For 16 films with (010) faces, the minimum direct gap, mean nearest-neighbour distance and surface energy given in the table were obtained from PBEsol calculations performed with GPAW.

```
crystal          crystal structure    film  minimum direct gap (eV)  mean nearest-neighbour distance (Å)  surface energy (J/m²)
CaCl2(010)                    Pnnm  16.0 Å                     5.28                                2.689                   0.28
NaLiY2Se4(010)                C2/m  10.1 Å                     1.37                                2.739                   0.83
LiC(010)                      Immm   7.2 Å                     2.69                                1.731                   0.95
CsRbSiI5Br(010)               Imm2  15.9 Å                     0.30                                2.865                   0.09
LiAuTe4(010)                  P2/c  13.1 Å                     0.78                                2.684                   0.28
ZrHfO4(010)                     Pc  15.1 Å                     3.54                                2.060                   1.90
YTlBr4(010)                   Cmmm  20.9 Å                     2.80                                2.834                   0.03
HfTiO4(010)               P2_12_12   5.1 Å                     3.01                                1.863                   1.21
Pb2O3(010)                    Cmcm   5.5 Å                     2.16                                2.205                   0.35
TaNO(010)                   P2_1/c   7.5 Å                     0.68                                1.966                   3.32
HfO2(010)                   P2_1/c   7.7 Å                     1.94                                2.014                   2.74
InAlN2(010)                 Pmc2_1  11.5 Å                     1.15                                1.942                   1.63
YScInN3(010)                  Imm2   7.0 Å                     1.37                                2.271                   1.07
Ta2O5(010)                    Cmmm  13.0 Å                     1.92                                1.931                   0.75
Ga4As3P(010)                    Cm  10.1 Å                     0.99                                2.406                   0.72
ZrHfS4(010)                 P2_1/c   6.3 Å                     2.19                                2.423                   0.49
```

Within this table, the minimum direct gap and the mean nearest-neighbour distance show no clear relation to each other.